### Computed values for films with (001) faces that contain indium: density of states near the Fermi level and mean nearest-neighbour distance

For 8 films with (001) faces that contain indium, the density of states near the Fermi level and mean nearest-neighbour distance were calculated with PBEsol using Quantum ESPRESSO, and the results are collected in the following table.

| crystal | crystal structure | film | DOS within 0.2 eV of the Fermi level (states/eV per atom) | mean nearest-neighbour distance (Å) |
|---|---|---|---|---|
| In(001) | – | 9 Å, In at the surface | 0.6 | 3.267 |
| In4Au(001) | Ccce | 9.6 Å | 0.4 | 2.773 |
| Li2TiInO4(001) | – | 8 Å, In at the surface | 0.2 | 1.977 |
| In2W11(001) | – | 8 Å, In at the surface | 0.6 | 2.592 |
| InCu2Ag2Sn(001) | – | 13 Å, In at the surface | 0.4 | 2.687 |
| InCu2Ag(001) | – | 9 Å, In at the surface | 0.3 | 2.566 |
| Al3In2(001) | – | 10 Å, In at the surface | 0.4 | 2.815 |
| InN(001) | rock salt | 4.7 Å | 0.1 | 2.289 |

Crystals with a higher density of states near the Fermi level tend to have a larger mean nearest-neighbour distance as well, although the relation is not strict. Not every pair follows this rule. With 0.6 states/eV per atom against 0.4 states/eV per atom, In2W11(001) has a higher density of states near the Fermi level than Al3In2(001), but its mean nearest-neighbour distance is smaller: 2.592 Å compared with 2.815 Å. Among the crystals in the table, In(001) has the largest mean nearest-neighbour distance, at 3.267 Å, and Li2TiInO4(001) the smallest, at 1.977 Å.